# Zirconium-doped crystals that contain tungsten: distance to the site's neighbours and change in volume per atom

Below are calculated values of distance to the site's neighbours and change in volume per atom for 13 zirconium-doped crystals that contain tungsten. The calculations used PET-OMAD-S in UPET.

```json
[
  {"crystal": "Ti3WC4", "crystal structure": "R-3m", "defect": "Zr-doped, cell of 32 atoms", "mean distance to neighbours (Å)": 2.228, "change in volume (%)": 1.8},
  {"crystal": "TiTaWC3", "crystal structure": "I4mm", "defect": "Zr-doped, cell of 30 atoms", "mean distance to neighbours (Å)": 2.238, "change in volume (%)": 0.9},
  {"crystal": "HfWCN", "crystal structure": "P3m1", "defect": "Zr-doped, cell of 36 atoms", "mean distance to neighbours (Å)": 2.334, "change in volume (%)": 0.2},
  {"crystal": "TaWMoP3", "crystal structure": "P3m1", "defect": "Zr-doped, cell of 24 atoms", "mean distance to neighbours (Å)": 2.561, "change in volume (%)": 1.2},
  {"crystal": "TaWSi4", "crystal structure": "C2/m", "defect": "Zr-doped, cell of 36 atoms", "mean distance to neighbours (Å)": 2.702, "change in volume (%)": 1.0},
  {"crystal": "Ti2WSi6", "crystal structure": "C222", "defect": "Zr-doped, cell of 36 atoms", "mean distance to neighbours (Å)": 2.708, "change in volume (%)": 1.5},
  {"crystal": "W4Si5Ge3", "crystal structure": "Cm", "defect": "Zr-doped, cell of 36 atoms", "mean distance to neighbours (Å)": 2.714, "change in volume (%)": 1.4},
  {"crystal": "TiW2", "crystal structure": "CdI2 type", "defect": "Zr-doped, cell of 27 atoms", "mean distance to neighbours (Å)": 2.785, "change in volume (%)": 1.1},
  {"crystal": "NbWMo", "crystal structure": "P3m1", "defect": "Zr-doped, cell of 27 atoms", "mean distance to neighbours (Å)": 2.796, "change in volume (%)": 0.6},
  {"crystal": "W2B", "crystal structure": "I4/mcm", "defect": "Zr-doped, cell of 24 atoms", "mean distance to neighbours (Å)": 2.797, "change in volume (%)": 1.5},
  {"crystal": "TaW", "crystal structure": "Cmmm", "defect": "Zr-doped, cell of 32 atoms", "mean distance to neighbours (Å)": 2.814, "change in volume (%)": 0.5},
  {"crystal": "TiWSi4", "crystal structure": "F222", "defect": "Zr-doped, cell of 36 atoms", "mean distance to neighbours (Å)": 2.835, "change in volume (%)": 1.4},
  {"crystal": "Ti2Al9W", "crystal structure": "P4/mmm", "defect": "Zr-doped, cell of 24 atoms", "mean distance to neighbours (Å)": 2.845, "change in volume (%)": 1.7}
]
```

The distance to the site's neighbours and the change in volume per atom show no clear relation in this table.